**Comparing band gap, elastic constant C11 and Young's modulus across crystals that contain silver**

The following table covers 10 crystals that contain silver. It shows their calculated band gap, elastic constant C11 and Young's modulus, obtained with HSE06 in the unnamed code.

| crystal | band gap (eV) | C11 (GPa) | Young's modulus (GPa) |
|---|---|---|---|
| AgGaS2 (P3m1) | 1.83 | 100.1 | 45 |
| LiCdAgSiS4 (I-4) | 2.84 | 74.2 | 54 |
| Zn2AlAgTe4 (I-42m) | 1.98 | 65.2 | 55 |
| CdCuAgSiS4 (I-4) | 2.15 | 93.2 | 65 |
| CuAg (WC type) | 0.00 | 156.8 | 89 |
| Ba2AgSbO6 (I4/m) | 2.07 | 221.6 | 111 |
| Al2NiAg (Heusler) | 0.00 | 162.6 | 119 |
| GaAgO2 (R-3m) | 2.03 | 252.0 | 133 |
| AgAsN2 (I-42d) | 1.95 | 217.7 | 151 |
| Al4Co2AgRu (I4/mmm) | 0.00 | 321.8 | 272 |

Sorting the rows by elastic constant C11 reveals a pattern. Crystals whose elastic constant C11 is higher tend to have a Young's modulus that is higher, though not in every case. Not every pair fits. Compare AgGaS2 (elastic constant C11 100.1 GPa, Young's modulus 45 GPa) with Zn2AlAgTe4 (elastic constant C11 65.2 GPa, Young's modulus 55 GPa). The elastic constant C11 is higher for AgGaS2, and yet the Young's modulus is lower. The 3 crystals that contain sulfur have a mean elastic constant C11 of 89.2 GPa. For the rest, the mean is 199.7 GPa. The highest elastic constant C11 in this set belongs to Al4Co2AgRu, and the lowest elastic constant C11 belongs to Zn2AlAgTe4. Their values are 321.8 GPa and 65.2 GPa.